## Films with (101) faces: mean nearest-neighbour distance, work function and surface energy

For 9 films with (101) faces we ran PBE calculations in Quantum ESPRESSO. The table shows the resulting mean nearest-neighbour distance, work function and surface energy.

```
crystal        crystal structure    film  mean nearest-neighbour distance (Å)  work function (eV)  surface energy (J/m²)
Hf2Ga(101)                I4/mcm   6.2 Å                                2.771                3.78                   1.81
Co2NiSi6(101)             I4/mmm   3.7 Å                                2.304                4.80                   1.53
Ti2Ag(101)                I4/mmm  11.4 Å                                2.782                3.44                   1.82
Al2Cu(101)                I4/mcm   5.7 Å                                2.490                4.43                   1.10
Tl2Au(101)                I4/mcm  11.4 Å                                2.970                3.60                   0.26
PtSi4(101)                P4/nbm   5.4 Å                                2.413                4.81                   0.78
In2Ni(101)                I4/mcm  10.5 Å                                2.644                4.16                   0.66
CuO(101)                P4_2/mmc  10.2 Å                                1.899                5.42                   0.58
BaRu2As2(101)             I4/mmm  11.9 Å                                2.623                4.15                   1.19
```

Among these crystals, CuO(101) has the largest work function (5.42 eV) and Ti2Ag(101) the smallest (3.44 eV). If you compare pairs of crystals, the one with the larger mean nearest-neighbour distance mostly has the smaller work function. The tendency does not hold for Tl2Au(101) and Ti2Ag(101). The mean nearest-neighbour distance of Tl2Au(101) is 2.970 Å and that of Ti2Ag(101) is 2.782 Å, but the work function of Tl2Au(101) (3.60 eV) is larger than that of Ti2Ag(101) (3.44 eV).